### Calculated Debye temperature, minimum direct gap and elastic constant C44 across crystals with the rock-salt structure

The table below lists Debye temperature, minimum direct gap and elastic constant C44 for 6 crystals with the rock-salt structure, all calculated with PBE+D3(BJ) in GPAW.

| crystal | elastic Debye temperature (K) | minimum direct gap (eV) | C44 (GPa) |
|---|---|---|---|
| KI | 135 | 4.0 | 3 |
| RbCl | 172 | 5.0 | 5 |
| KBr | 175 | 4.5 | 5 |
| LiI | 221 | 4.6 | 17 |
| LiBr | 293 | 5.2 | 22 |
| LiCl | 456 | 6.7 | 28 |

The highest elastic constant C44 in the table belongs to LiCl (28 GPa), the lowest to KI (3 GPa). The elastic constant C44 and the Debye temperature tend to go up together: where the elastic constant C44 is higher, the Debye temperature is mostly higher as well.

In the series LiCl 28 GPa, LiBr 22 GPa, LiI 17 GPa, only one element changes, moving down its group, and the elastic constant C44 falls at every step. A mean elastic constant C44 of 22 GPa holds for the 3 crystals that contain lithium, while the rest average 4 GPa.